Using the chgnet package with CHGNet 0.3.0, we computed bulk modulus, longitudinal speed of sound and lattice parameter a for 6 crystals with the spinel structure. The values follow.

| crystal | bulk modulus (GPa) | longitudinal speed of sound (km/s) | a (Å) |
|---|---|---|---|
| MgRh2O4 | 136.27 | 5.39 | 8.6605 |
| MgFe2O4 | 109.44 | 6.25 | 8.5471 |
| MgCr2O4 | 124.72 | 6.66 | 8.4884 |
| CdAl2O4 | 170.52 | 6.94 | 8.4687 |
| Al2CuO4 | 186.51 | 7.60 | 8.1533 |
| ZnAl2O4 | 183.47 | 7.86 | 8.1758 |

The bulk modulus spans from 109.44 GPa for MgFe2O4 to 186.51 GPa for Al2CuO4. A higher bulk modulus mostly goes with a smaller lattice parameter a.

Compared with MgFe2O4, MgRh2O4 has a higher bulk modulus (136.27 GPa, 109.44 GPa) and still a larger lattice parameter a (8.6605 Å, 8.5471 Å). The 3 crystals that contain magnesium have a mean bulk modulus of 123.48 GPa, the others one of 180.17 GPa.